**Crystals that contain manganese: net spin moment per atom, density of states at the Fermi level and density**

This table contains 13 crystals that contain manganese with their net spin moment per atom, density of states at the Fermi level and density, calculated with PBE in the unnamed plane-wave code.

| crystal | structure | net moment per atom (μB) | DOS at the Fermi level (states/eV per atom) | density (g/cm³) |
|---|---|---|---|---|
| Mn3Ru3AsP2 | P-62m | 1.253 | 0.529 | 8.02 |
| Mn3Cu3AsP2 | P-62m | 1.012 | 0.639 | 6.85 |
| MnW | R-3m | 0.749 | 1.121 | 13.98 |
| MnB | Cmcm | 0.871 | 0.477 | 6.57 |
| Ba2ZrMnO6 | P4/mmm | 0.300 | 0.125 | 6.33 |
| Mn2AlGa | Pmmm | 1.210 | 0.508 | 6.44 |
| MnCoO3 | R3c | 0.800 | 0.402 | 5.77 |
| Mn2NiSn | Ama2 | 1.186 | 0.804 | 8.56 |
| Ba2HfMnO6 | P4/mmm | 0.300 | 0.124 | 7.45 |
| Mn6AlAuC2 | P4/mmm | 1.125 | 0.655 | 8.26 |
| BaMnPbAs | Imm2 | 0.001 | 0.525 | 6.87 |
| BaMnPbBi | Imm2 | 0.012 | 0.681 | 7.63 |
| TiTaMn2O6 | R3 | 0.098 | 0.448 | 6.30 |

A higher density mostly goes with a higher density of states at the Fermi level. Ba2HfMnO6 and Mn2AlGa do not follow this tendency. The density of Ba2HfMnO6 is higher (7.45 g/cm³ vs. 6.44 g/cm³), yet its density of states at the Fermi level is lower than that of Mn2AlGa (0.124 states/eV per atom vs. 0.508 states/eV per atom). The 4 crystals that contain oxygen have a mean density of states at the Fermi level of 0.275 states/eV per atom. For the others, the mean is 0.660 states/eV per atom. Density of states at the Fermi level: maximum 1.121 states/eV per atom for MnW, minimum 0.124 states/eV per atom for Ba2HfMnO6.